The minimum direct gaps of crystals that contain sulfur

We calculated the minimum direct gaps of 15 crystals that contain sulfur. The calculations used vdW-DF2 and were run in SIESTA 5.4.2. Before these calculations, the structures had been relaxed with PBE+D3(BJ). The mean atomic mass comes from the formula, not from the calculations.

<table>
<tr><th>crystal</th><th>minimum direct gap (eV)</th><th>mean atomic mass (u)</th></tr>
<tr><td>W4TeS7 (Cm)</td><td>1.57</td><td>91</td></tr>
<tr><td>WMoSe2S2 (P3m1)</td><td>1.45</td><td>84</td></tr>
<tr><td>W4MoS10 (Cm)</td><td>1.45</td><td>77</td></tr>
<tr><td>MoSeS (Imm2)</td><td>1.38</td><td>69</td></tr>
<tr><td>WMoTeS3 (Pmn2_1)</td><td>1.32</td><td>84</td></tr>
<tr><td>Ga2SeS (P-3m1)</td><td>1.11</td><td>63</td></tr>
<tr><td>SnSeS (P3m1)</td><td>1.06</td><td>77</td></tr>
<tr><td>AlGa2InS6 (Cm)</td><td>1.05</td><td>47</td></tr>
<tr><td>Ga2SeS (P-6m2)</td><td>0.94</td><td>63</td></tr>
<tr><td>ZrHfS4 (C2/m)</td><td>0.74</td><td>66</td></tr>
<tr><td>Al2Tl2Se3S (P3m1)</td><td>0.70</td><td>91</td></tr>
<tr><td>GaInSeS (Cm)</td><td>0.69</td><td>74</td></tr>
<tr><td>In3Se2S (Cm)</td><td>0.37</td><td>89</td></tr>
<tr><td>ZnPbSeS (P3m1)</td><td>0.34</td><td>96</td></tr>
<tr><td>Ga4TeSeS2 (P3m1)</td><td>0.23</td><td>69</td></tr>
</table>

The mean atomic mass does not follow the minimum direct gap in any clear way here. The 4 crystals that contain tungsten have a mean minimum direct gap of 1.45 eV. The others have a mean of 0.78 eV. Compare SnSeS (minimum direct gap 1.06 eV, mean atomic mass 77 u) with AlGa2InS6 (minimum direct gap 1.05 eV, mean atomic mass 47 u). The minimum direct gaps nearly match, the mean atomic masses do not. The minimum direct gap is largest for W4TeS7 (1.57 eV) and smallest for Ga4TeSeS2 (0.23 eV).